Band gap and effective electron mass across crystals of three elements

8 crystals of three elements listed. Their band gap and effective electron mass were calculated with LDA, run in SIESTA. Relaxation was done separately, with rVV10. The mean atomic mass column comes from the formula, not from the calculations. Band gaps here come from LDA. They are usually smaller than measured values.

```
crystal           band gap (eV)  electron mass (mₑ)  mean atomic mass (u)
GeBi2Te4 (R-3m)             0.5                0.12                143.00
InBN2 (Pmma)                0.3                0.21                 38.41
Sn2SeS (Amm2)               0.4                0.21                 87.11
AlB5As6 (P-62m)             0.5                0.34                 44.21
CdSn5O6 (Pm)                0.9                0.52                 66.83
SrSnBr4 (P4/nmm)            2.3                0.53                 87.66
BaSnBr4 (P4/nmm)            2.4                0.55                 95.94
V2MoO8 (Cm)                 0.8                1.23                 29.62
```

V2MoO8 has the largest effective electron mass in the table, 1.23 mₑ. GeBi2Te4 has the smallest, 0.12 mₑ. Sorting by effective electron mass roughly sorts by band gap too. A larger effective electron mass mostly goes with a larger band gap. Not all pairs follow. For V2MoO8, effective electron mass is 1.23 mₑ and band gap is 0.8 eV. For SrSnBr4, effective electron mass is 0.53 mₑ and band gap is 2.3 eV. So the larger effective electron mass comes with the smaller band gap here.